Formation energy and minimum direct gap across a set of crystals of four elements

These 12 crystals of four elements are listed with their formation energy and minimum direct gap, which we calculated with PBEsol in SIESTA. No calculation is needed for the mean atomic mass, since the formula fixes it.

```
crystal      structure  mean atomic mass (u)  formation energy (eV/atom)  minimum direct gap (eV)
Zn2Hg2PbS5        Imm2                 89.94                       -0.50                      1.5
Rb2TaAgS4         Fddd                 73.50                       -1.16                      2.5
GaAuSnS4           I-4                 73.38                       -0.39                      0.9
AlGa3As3P           Pm                 61.49                       -0.37                      1.0
Cs2ScCuCl6       P-3m1                 58.70                       -2.03                      1.8
Al3Ga3As5P        P3m1                 57.97                       -0.39                      0.9
Al3CuAs2Se2      P-4m2                 56.53                       -0.49                      1.0
MgHf2ZnO6           R3                 54.27                       -3.04                      4.6
LaNb2InO7        I-4m2                 50.14                       -2.74                      1.0
Zn2GaIn3O8        R-3m                 48.07                       -1.75                      1.4
MgV2CdO7            C2                 31.87                       -2.38                      2.8
Al4CN2O          I-42m                 20.49                       -1.41                      2.3
```

The formation energy spans from MgHf2ZnO6, at -3.04 eV/atom, to AlGa3As3P, at -0.37 eV/atom. As the formation energy goes up, the minimum direct gap mostly goes down. Compare Rb2TaAgS4 and LaNb2InO7. The formation energy of Rb2TaAgS4 is higher (-1.16 eV/atom against -2.74 eV/atom), but its minimum direct gap is larger (2.5 eV against 1.0 eV).